## Notes on sheets that contain gallium: electron affinity, ionisation energy, mean nearest-neighbour distance and band gap

Below are 7 sheets that contain gallium. For each, the electron affinity, ionisation energy, mean nearest-neighbour distance and band gap were calculated with r2SCAN+rVV10, using the unnamed plane-wave code.

| crystal | form | electron affinity (eV) | ionisation energy (eV) | mean nearest-neighbour distance (Å) | band gap (eV) |
|---|---|---|---|---|---|
| AlGa2N3 | 2 layers | 3.04 | 5.65 | 1.8357 | 2.62 |
| Ga3SeS2 | single layer | 3.54 | 6.28 | 2.3516 | 2.74 |
| GaIn5Te6 | single layer | 3.77 | 5.64 | 2.7522 | 1.86 |
| Li3AlGa2S6 | single layer | 4.09 | 7.31 | 2.3202 | 3.22 |
| Li3Ga2InS6 | single layer | 4.36 | 7.25 | 2.3472 | 2.89 |
| Li3ScGa2S6 | single layer | 4.42 | 7.23 | 2.3404 | 2.81 |
| Li3Ga2FeS6 | single layer | 5.85 | 6.83 | 2.3261 | 0.97 |

The ionisation energy and the band gap tend to rise together. Where the ionisation energy is higher, the band gap is mostly larger too. Not every pair follows this. Li3Ga2FeS6 has an ionisation energy of 6.83 eV, and AlGa2N3 one of 5.65 eV. The band gap of Li3Ga2FeS6 is smaller, however, at 0.97 eV compared with 2.62 eV. We may divide the table into two groups. The 4 crystals that contain lithium have a mean ionisation energy of 7.16 eV. The others have one of 5.86 eV.